## Computed maximum gap near the Fermi level and maximum atomic spin moment of selected point defects in crystals that contain fluorine

Listed here are 10 point defects in crystals that contain fluorine together with their maximum gap near the Fermi level and maximum atomic spin moment. The values come from LDA calculations run in Quantum ESPRESSO 7.5.

```
crystal    crystal structure                                           defect  max. gap near the Fermi level (eV)  max. spin moment of an atom (μB)
MgF2                  rutile   25% O, −2.4% biaxial strain in the (001) plane                                5.47                             0.755
VF4                        –                Sc-doped, sheet, cell of 20 atoms                                0.59                             0.578
CaF2                fluorite                      F vacancy, cell of 23 atoms                                5.71                             0.032
Sr2CaF6                P-3m1                Cu interstitial, cell of 37 atoms                                1.74                             0.285
BaCaCl2F2               P4mm                        S-doped, cell of 24 atoms                                2.66                             0.449
Li3FeF6                P-31m                       Ni-doped, cell of 30 atoms                                1.22                             3.759
MgZnF4                  Cmmm                     Mg vacancy, cell of 23 atoms                                5.24                             0.203
SrF2                fluorite                     Sr vacancy, cell of 23 atoms                                7.08                             0.194
RbMnF3      cubic perovskite                       Cr-doped, cell of 40 atoms                                1.26                             4.016
CaClF                 P4/nmm  25% O, +0.75% biaxial strain in the (001) plane                                5.01                             0.562
```

At 7.08 eV, the maximum gap near the Fermi level of the Sr vacancy in SrF2 is the largest in the set. At the other end is Sc-doped VF4, with 0.59 eV. Crystals with a larger maximum atomic spin moment tend to have a smaller maximum gap near the Fermi level. Compare MgF2 with 25% O with the Cu interstitial in Sr2CaF6: the maximum atomic spin moment is 0.755 μB for MgF2 with 25% O and 0.285 μB for the Cu interstitial in Sr2CaF6, so MgF2 with 25% O has the larger maximum atomic spin moment. Its maximum gap near the Fermi level, however, is larger, 5.47 eV against 1.74 eV.